Maximum zone-centre phonon frequency without LO shift and Poisson's ratio of crystals that contain tellurium

This table lists 9 crystals that contain tellurium with their maximum zone-centre phonon frequency without LO shift and Poisson's ratio. All values were calculated with PET-OMAD-S in UPET 0.3.1.

| crystal | structure | max. phonon at Γ, no LO shift (cm⁻¹) | Poisson's ratio |
|---|---|---|---|
| Sc2SnTe4 | I-4m2 | 218.71 | 0.2547 |
| LiGaTe2 | R-3m | 275.99 | 0.2781 |
| InSbTe2 | R-3m | 127.95 | 0.2798 |
| SnPb4TeSe4 | R3m | 150.45 | 0.2898 |
| Zn3TeS2 | I-4m2 | 300.39 | 0.3081 |
| Cd3TeSe2 | P-3m1 | 149.64 | 0.3254 |
| Mg2ZnTe3 | I-4m2 | 287.65 | 0.3367 |
| Cd3Te2Se | P3m1 | 178.07 | 0.3528 |
| CdHgTeSe | Pmm2 | 169.36 | 0.3698 |

No clear connection between Poisson's ratio and maximum zone-centre phonon frequency without LO shift can be seen in these data. For the crystals that contain cadmium, 3 in number, the mean Poisson's ratio is 0.3493. The rest come to 0.2912.